### Net spin moments per atom in a set of crystals that contain niobium

Calculations with PBE+U in VASP 6.6.1 provide the net spin moments per atom of 8 crystals that contain niobium, which are given in the table below. The mean atomic mass is not a result of the calculations. It follows directly from the chemical formula.

| crystal | mean atomic mass (u) | net moment per atom (μB) |
|---|---|---|
| Mg2Nb2FeO8 (C2/c) | 32 | 0.308 |
| NaNbV3O9 (Pmn2_1) | 29 | 0.214 |
| Nb2CoPb3O9 (Cm) | 67 | 0.200 |
| Ba3Nb2NiO9 (P-3m1) | 53 | 0.133 |
| HfNb2MnO8 (P2) | 46 | 0.000 |
| LiNbMnO4 (P4_322) | 31 | 0.000 |
| Nb2CdFeO7 (Ima2) | 42 | 0.000 |
| Rb3Nb3Co2O12 (P-62m) | 42 | 0.000 |

Sorting the crystals by mean atomic mass gives no recognizable order in the net spin moment per atom.